The table below lists the density, mean nearest-neighbour distance and band gap of 11 crystals that contain tellurium, calculated with LDA in GPAW 26.7.0. Measured band gaps are generally larger than those obtained with LDA. Not all of the crystals considered need be obtainable in practice. Calculations of this kind do not decide the matter, and some exist only on paper.

```
crystal,structure,density (g/cm³),mean nearest-neighbour distance (Å),band gap (eV)
NbTe2,CdI2 type,7.88,2.76,0.00
HfTeS,P3m1,7.76,2.62,0.00
NbMoTe2Se2,P-6m2,7.59,2.64,0.00
HgCdTe2,P3m1,7.17,2.77,0.00
ZrTe2,CdI2 type,7.01,2.85,0.00
ZrSnTe4,P-3m1,6.91,2.89,0.00
Zn5CdTe6,C222,6.71,2.64,0.42
NaBiTe2,R-3m,6.58,3.12,1.00
ZnBeCdTe3,P3m1,5.88,2.53,1.22
Zn6TeSe5,R3,5.67,2.42,1.18
NaSbTeSe,P2/m,5.36,2.94,0.43
```

Of the crystals in the table, NaBiTe2 has the largest mean nearest-neighbour distance (3.12 Å) and Zn6TeSe5 the smallest (2.42 Å). No clear relation between the mean nearest-neighbour distance and the band gap is apparent in this table.